Crystals of space group Imm2, calculated shear modulus, formation energy, bulk modulus and maximum zone-centre phonon frequency without LO shift

The table below lists the shear modulus, formation energy, bulk modulus and maximum zone-centre phonon frequency without LO shift of 8 crystals of space group Imm2, calculated with LDA in CP2K.

\begin{tabular}{lrrrr}
\hline
crystal & shear modulus (GPa) & formation energy (eV/atom) & bulk modulus (GPa) & max. phonon at Γ, no LO shift (cm⁻¹) \\
\hline
ZnHg2Te3 & 17.7 & -0.2327 & 48.9 & 183.31 \\
Cd2HgTe2S & 14.8 & -0.3374 & 50.6 & 244.52 \\
Al2GaSb2As & 35.6 & -0.2409 & 60.9 & 354.12 \\
AlGa2SbAs2 & 39.9 & -0.2745 & 66.6 & 363.33 \\
Si3Ge5Sn2 & 51.0 & 0.0549 & 72.2 & 400.15 \\
Si5Sn & 56.8 & 0.0659 & 85.3 & 506.65 \\
Si5Ge & 64.8 & 0.0059 & 93.2 & 510.54 \\
Si2Ge2PbC & 64.7 & 0.2961 & 91.9 & 822.63 \\
\hline
\end{tabular}

The formation energy ranged from −0.3374 eV/atom for Cd2HgTe2S to 0.2961 eV/atom for Si2Ge2PbC. On the whole, the formation energy tended to be higher where the shear modulus was higher.

An exception to this was found in AlGa2SbAs2 compared with ZnHg2Te3: 39.9 GPa against 17.7 GPa for the shear modulus, which is higher for AlGa2SbAs2, but −0.2745 eV/atom against −0.2327 eV/atom for the formation energy, which is lower for AlGa2SbAs2. Si5Ge and Si2Ge2PbC had nearly the same shear modulus (64.8 GPa and 64.7 GPa) but clearly different formation energies (0.0059 eV/atom and 0.2961 eV/atom). Taking only the 4 crystals that contain silicon gave a mean formation energy of 0.1057 eV/atom. The other crystals averaged −0.2714 eV/atom.